Overview of point defects in crystals that contain molybdenum with calculated defect formation energy and maximum shift of a host atom

We calculate the defect formation energy and maximum shift of a host atom of 8 point defects in crystals that contain molybdenum with PBEsol, using the unnamed plane-wave code, and collect the values in the table below.

```
crystal     crystal structure                                                           defect  defect formation energy (eV)  max. shift of a host atom (Å)
WMo3                   P4/mmm                                 H interstitial, cell of 33 atoms                          0.55                          0.087
W3Mo2                  I4/mmm                 Mo-on-W antisite (next to 8 W), cell of 25 atoms                         -0.02                          0.003
Hf2WMoO10                  Cm                       Hf vacancy (site 1 of 2), cell of 27 atoms                         13.58                          1.166
OsMo3                   Pm-3n                                     Mo vacancy, cell of 31 atoms                          2.63                          0.149
Ta3WMo2                  Amm2  W-on-Ta antisite (next to 4 Mo, 6 Ta and 4 W), cell of 24 atoms                          0.00                          0.026
WMoN2                  Pmc2_1               N vacancy (next to 2 Mo and 4 W), cell of 31 atoms                          1.89                          0.061
CaMo2PbO8                 I-4                Ca-on-Mo antisite (site 2 of 2), cell of 24 atoms                          4.47                          0.599
TiCo3Rh3Mo               P4mm                                     Mo vacancy, cell of 31 atoms                          3.59                          0.057
```

The table shows a tendency for the maximum shift of a host atom to increase along with the defect formation energy. The tendency does not hold between the Mo vacancy in TiCo3Rh3Mo and the H interstitial in WMo3: the defect formation energy is 3.59 eV for the Mo vacancy in TiCo3Rh3Mo and 0.55 eV for the H interstitial in WMo3, but the maximum shift of a host atom is 0.057 Å for the Mo vacancy in TiCo3Rh3Mo and 0.087 Å for the H interstitial in WMo3, so the Mo vacancy in TiCo3Rh3Mo has the smaller maximum shift of a host atom. The Mo-on-W antisite in W3Mo2 marks the lower end of the maximum shift of a host atom values with 0.003 Å, and the Hf vacancy in Hf2WMoO10 the upper end with 1.166 Å.

Each defect is neutral, and its energy is given for exchange of atoms with the pure elements.